Computed net spin moments per atom of crystals that contain lithium

The table lists the net spin moments per atom of 7 crystals that contain lithium, calculated with r2SCAN in VASP. Before these calculations, PBE+U relaxes the crystal structures. Unlike the other columns, the mean atomic mass follows directly from the formula.

```
crystal,structure,mean atomic mass (u),net moment per atom (μB)
Li4VCrO6,C2/c,18.9,0.2
NaLiMnO3,Fdd2,22.1,0.5
Li2ScFeF7,Imma,22.5,0.0
LiFeSO4,Cmcm,22.7,0.0
Li5Mn7O12,C2,25.5,1.2
CsLiVF6,Imma,33.9,0.0
Cs2LiNi3F12,C2/m,37.6,0.1
```

Nearly equal mean atomic masses, 22.1 u for NaLiMnO3 and 22.5 u for Li2ScFeF7, come with net spin moments per atom that differ clearly, 0.5 μB and 0.0 μB. Across these crystals, the net spin moment per atom does not follow the mean atomic mass in any clear way. Averaged over the 4 crystals that contain oxygen, the net spin moment per atom is 0.5 μB. The remaining crystals average 0.0 μB.